# Calculated maximum zone-centre phonon frequency without LO shift and density for crystals that contain indium

Using MACE with MACE-MPA-0, we calculated the maximum zone-centre phonon frequency without LO shift and density for 17 crystals that contain indium. The table shows what came out. The column with the mean atomic mass needs no calculation, since the formula fixes it.

| crystal | max. phonon at Γ, no LO shift (cm⁻¹) | density (g/cm³) | mean atomic mass (u) |
|---|---|---|---|
| LaIn2BiO6 (R32) | 587.92 | 7.78 | 67 |
| In3Ni2Ag (Cmmm) | 197.08 | 8.12 | 95 |
| Ga3InSb4 (Cm) | 198.81 | 5.38 | 101 |
| InAgPt2 (P4/mmm) | 161.01 | 14.86 | 153 |
| Li2In2SiGe3O12 (P1) | 928.49 | 4.55 | 34 |
| SrAl2InAs (P3m1) | 219.49 | 4.17 | 66 |
| MgIn2GeO6 (P4/mmm) | 791.03 | 6.19 | 42 |
| Al3InSb2As2 (Amm2) | 306.74 | 4.39 | 74 |
| Ga2In2Te3Se (Fmm2) | 201.08 | 5.65 | 104 |
| ZrIn2S2N2 (P-6m2) | 568.57 | 5.33 | 59 |
| In4SbAsP2 (P-4m2) | 296.44 | 5.04 | 90 |
| InAlN2 (Pmn2_1) | 702.50 | 5.41 | 42 |
| InAgW2O8 (I-4) | 842.50 | 7.70 | 60 |
| In2Pt (antifluorite) | 129.77 | 10.38 | 142 |
| AlInBi2 (R-3m) | 173.92 | 8.02 | 140 |
| ScIn3O6 (R3) | 584.08 | 6.23 | 49 |
| TiInN2 (C2/m) | 491.15 | 6.93 | 48 |

On the whole, the mean atomic mass goes down as the maximum zone-centre phonon frequency without LO shift goes up: where the maximum zone-centre phonon frequency without LO shift is higher, the mean atomic mass tends to be lower. The tendency does not hold everywhere. Compare LaIn2BiO6 and TiInN2: the maximum zone-centre phonon frequency without LO shift is 587.92 cm⁻¹ for LaIn2BiO6 and 491.15 cm⁻¹ for TiInN2, while the mean atomic mass is 67 u for LaIn2BiO6 and 48 u for TiInN2, so the mean atomic mass of LaIn2BiO6 is higher. The mean maximum zone-centre phonon frequency without LO shift is 746.80 cm⁻¹ for the 5 crystals that contain oxygen and 303.88 cm⁻¹ for those that do not.